Here we look at 15 crystals that contain magnesium. For each one, the volume per atom, shear modulus and elastic constant C12 were computed with MACE-MPA-0+D3(BJ), using MACE, and the results are collected in the table.

| crystal | structure | volume per atom (Å³) | shear modulus (GPa) | C12 (GPa) |
|---|---|---|---|---|
| MgTiO3 | R3c | 10.34 | 81.29 | 123 |
| MgCu2GeTe4 | I-4 | 28.08 | 12.65 | 41 |
| MgZn5O6 | R3 | 12.09 | 39.75 | 120 |
| Mg2Zn3HgS6 | P3m1 | 21.48 | 21.96 | 55 |
| MgZnCd2Se4 | P3m1 | 26.65 | 14.46 | 41 |
| Mg2Zn3O5 | I-4m2 | 12.03 | 41.85 | 74 |
| Mg2GeO4 | I-42d | 12.26 | 36.29 | 76 |
| CaMg2Sb2 | P-3m1 | 27.54 | 27.08 | 32 |
| Mg3ZnSi2O8 | P-3m1 | 10.58 | 47.21 | 98 |
| MgS | rock salt | 16.99 | 60.70 | 47 |
| Mg2GeSnO6 | R3 | 10.47 | 100.35 | 122 |
| Mg4NbAlO8 | I-4 | 12.77 | 26.24 | 85 |
| Mg6TeSeO12 | R-3 | 10.75 | 74.22 | 92 |
| MgZnSi2O6 | R3 | 8.97 | 99.43 | 151 |
| Li2MgO2 | P-3m1 | 8.53 | 83.97 | 74 |

There is a tendency here, though not a strict law. A larger volume per atom generally goes with a lower shear modulus. MgS and MgZn5O6 run against this tendency. MgS has the larger volume per atom of the two (16.99 Å³ and 12.09 Å³), while its shear modulus is higher (60.70 GPa and 39.75 GPa).

We can also point to CaMg2Sb2 and Mg2Zn3HgS6 as an exception. The values of volume per atom are 27.54 Å³ and 21.48 Å³, so CaMg2Sb2 has the larger volume per atom. Its shear modulus, though, is higher than that of Mg2Zn3HgS6, with 27.08 GPa against 21.96 GPa. For Mg3ZnSi2O8, the volume per atom is 10.58 Å³ and the shear modulus is 47.21 GPa. For Mg2GeSnO6, the volume per atom is 10.47 Å³, close to that of Mg3ZnSi2O8, but the shear modulus is 100.35 GPa.